Each row is one of 8 tin vacancies in crystals that contain selenium. The columns give the maximum shift of a host atom, outward shift of the neighbours, gap between filled and empty levels and defect formation energy. These are calculated values (PBEsol, GPAW 26.7.0).

```
crystal      crystal structure                                                                 defect  max. shift of a host atom (Å)  mean outward shift of neighbours (Å)  gap between filled and empty levels (eV)  defect formation energy (eV)
SnSeS                        –             Sn vacancy (next to 2 S and 4 Se), sheet, cell of 26 atoms                           1.11                                -0.097                                     0.828                         3.729
GeSnSe4                    I-4  Sn vacancy, +0.8% biaxial strain in the (001) plane, cell of 29 atoms                           1.62                                -0.540                                     0.669                         2.532
Sn3Se4S2                     –             Sn vacancy (next to 1 S and 5 Se), sheet, cell of 26 atoms                           2.29                                -0.416                                     0.568                         2.467
Sn2SeS3                   Imm2                    Sn vacancy (next to 5 S and 1 Se), cell of 23 atoms                           2.24                                -0.367                                     0.041                         2.948
SnPb2Se3                 P-3m1                                           Sn vacancy, cell of 23 atoms                           0.11                                -0.005                                     0.000                         1.513
Ge3Sn3TeSe5               P3m1                             Sn vacancy (site 1 of 3), cell of 35 atoms                           0.14                                 0.053                                     0.000                         0.890
Ge2SnTe2Se                P3m1                                           Sn vacancy, cell of 23 atoms                           0.27                                 0.073                                     0.000                         0.886
SnSe                 rock salt                                           Sn vacancy, cell of 31 atoms                           0.06                                 0.020                                     0.000                        -0.047
```

Split the table into two groups. The 3 crystals that contain sulfur have a mean gap between filled and empty levels of 0.479 eV. The rest have a mean of 0.134 eV. As a rule, a higher defect formation energy comes with a larger gap between filled and empty levels. There may be exceptions. The trend is not strict. For the Sn vacancy in Sn2SeS3 the defect formation energy is 2.948 eV, for the Sn vacancy in GeSnSe4 it is 2.532 eV. So the Sn vacancy in Sn2SeS3 has the higher defect formation energy. But the gap between filled and empty levels of the Sn vacancy in Sn2SeS3 (0.041 eV) is smaller than that of the Sn vacancy in GeSnSe4 (0.669 eV). Defect energies here refer to the pure elements as the source and sink of atoms. The defects are neutral.